## Crystals of two elements: calculated density and volume per atom

Calculations with PBE+MBD in VASP 6.6.1 provide the density and volume per atom of the 12 crystals of two elements compiled below. Unlike the other quantities, the mean atomic mass is obtained from the formula rather than from the calculations.

```json
[
  {"crystal": "BN", "structure": "zinc blende", "density (g/cm³)": 3.52, "mean atomic mass (u)": 12.4, "volume per atom (Å³)": 5.85},
  {"crystal": "SiC", "structure": "P6_3mc", "density (g/cm³)": 3.23, "mean atomic mass (u)": 20.0, "volume per atom (Å³)": 10.31},
  {"crystal": "CdO", "structure": "rock salt", "density (g/cm³)": 8.01, "mean atomic mass (u)": 64.2, "volume per atom (Å³)": 13.31},
  {"crystal": "PtS2", "structure": "CdI2 type", "density (g/cm³)": 7.70, "mean atomic mass (u)": 86.4, "volume per atom (Å³)": 18.63},
  {"crystal": "ZnS", "structure": "zinc blende", "density (g/cm³)": 4.11, "mean atomic mass (u)": 48.7, "volume per atom (Å³)": 19.71},
  {"crystal": "ZnS", "structure": "wurtzite", "density (g/cm³)": 4.10, "mean atomic mass (u)": 48.7, "volume per atom (Å³)": 19.72},
  {"crystal": "BeTe", "structure": "zinc blende", "density (g/cm³)": 5.12, "mean atomic mass (u)": 68.3, "volume per atom (Å³)": 22.15},
  {"crystal": "Mg3Sb2", "structure": "P-3m1", "density (g/cm³)": 4.17, "mean atomic mass (u)": 63.3, "volume per atom (Å³)": 25.19},
  {"crystal": "HgS", "structure": "zinc blende", "density (g/cm³)": 7.33, "mean atomic mass (u)": 116.3, "volume per atom (Å³)": 26.37},
  {"crystal": "AlCl", "structure": "rock salt", "density (g/cm³)": 1.93, "mean atomic mass (u)": 31.2, "volume per atom (Å³)": 26.81},
  {"crystal": "WCl6", "structure": "R-3", "density (g/cm³)": 3.47, "mean atomic mass (u)": 56.6, "volume per atom (Å³)": 27.10},
  {"crystal": "HgTe", "structure": "zinc blende", "density (g/cm³)": 7.60, "mean atomic mass (u)": 164.1, "volume per atom (Å³)": 35.86}
]
```

- With 8.01 g/cm³, CdO shows the highest density of the crystals listed, whereas AlCl shows the lowest density, 1.93 g/cm³.
- A higher mean atomic mass generally goes with a higher density in this set.
- The tendency does not hold for HgS relative to CdO: with 116.3 u against 64.2 u, HgS has the higher mean atomic mass, but its density of 7.33 g/cm³ is lower than that of CdO, 8.01 g/cm³.
- HgS has heavier atoms than CdO and is nonetheless less dense. The explanation is its larger volume per atom, 26.37 Å³ against 13.31 Å³, since density is the mean atomic mass over the volume per atom.
- For CdO and Mg3Sb2, the mean atomic mass is almost the same (64.2 u versus 63.3 u), whereas the density differs distinctly (8.01 g/cm³ versus 4.17 g/cm³).